# Calculated volume per atom and density of crystals that contain thallium

The following table contains the volume per atom and density of 8 crystals that contain thallium. None of the values are measured. They were obtained from calculations with PBEsol in VASP 6.6.1. The mean atomic mass needs no calculation, since it is determined by the formula of each crystal.

<table>
<tr><th>crystal</th><th>volume per atom (Å³)</th><th>density (g/cm³)</th><th>mean atomic mass (u)</th></tr>
<tr><td>Tl2BiN3 (Cmmm)</td><td>16.6</td><td>10.97</td><td>110</td></tr>
<tr><td>Tl2BiN3 (Imm2)</td><td>18.4</td><td>9.90</td><td>110</td></tr>
<tr><td>LaTl (CsCl type)</td><td>30.0</td><td>9.50</td><td>172</td></tr>
<tr><td>Ga2Tl (cubic Laves)</td><td>21.7</td><td>8.75</td><td>115</td></tr>
<tr><td>TlS (rock salt)</td><td>23.5</td><td>8.35</td><td>118</td></tr>
<tr><td>Cs2TlF3 (P-6m2)</td><td>25.9</td><td>5.62</td><td>88</td></tr>
<tr><td>LiTlS2 (P-4m2)</td><td>23.2</td><td>4.94</td><td>69</td></tr>
<tr><td>SrTlI3 (cubic perovskite)</td><td>49.3</td><td>4.54</td><td>135</td></tr>
</table>

The values of density span the interval between SrTlI3, at 4.54 g/cm³, and Tl2BiN3 (Cmmm), at 10.97 g/cm³. A higher density usually goes together with a smaller volume per atom in this table. A case that does not fit is that of LaTl and LiTlS2. The density is 9.50 g/cm³ for LaTl and 4.94 g/cm³ for LiTlS2, and the volume per atom is 30.0 Å³ and 23.2 Å³, so the crystal with the higher density here has the larger volume per atom. Density depends on both atomic mass and volume per atom. For LaTl, the mean atomic mass of 172 u, compared with 69 u for LiTlS2, more than offsets its larger volume per atom, so LaTl is the denser crystal.